## Table of Poisson's ratio, transverse speed of sound and Young's modulus for crystals of four elements

The following table holds calculated Poisson's ratio, transverse speed of sound and Young's modulus for 12 crystals of four elements. We run all calculations with CHGNet 0.3.0 in the chgnet package.

```
crystal     structure  Poisson's ratio  transverse speed of sound (km/s)  Young's modulus (GPa)
Hf2TiTaO8          P2            0.417                               1.9                  73.69
Hf2TiNbO8          P2            0.420                               1.9                  68.64
Hf2TiMoO8          P2            0.396                               2.2                  89.93
LiFeAsO4         Pnma            0.342                               2.2                  55.54
MgZnMo2O8          P2            0.391                               2.3                  70.02
Ba2TaRuO6       Fm-3m            0.363                               2.3                 116.50
Ti2MnSnO6          R3            0.342                               2.8                 107.51
MgZnTe2O8          P2            0.309                               2.9                 121.16
Mg2CrSO8         Amm2            0.238                               3.2                  77.75
HfTi2NbO8        C2/m            0.341                               3.3                 168.17
Sr3HfSn2O9     P4/mmm            0.301                               3.3                 187.77
Li2TiTeO6        Pmm2            0.288                               3.4                 116.67
```

As a rule, where the transverse speed of sound is higher, the Young's modulus is higher too. One departure is seen for Mg2CrSO8, whose transverse speed of sound of 3.2 km/s is higher than the 2.3 km/s of Ba2TaRuO6, while its Young's modulus of 77.75 GPa is lower than the 116.50 GPa of Ba2TaRuO6. Sr3HfSn2O9 shows the highest Young's modulus in the table, at 187.77 GPa, while LiFeAsO4 has the lowest, at 55.54 GPa.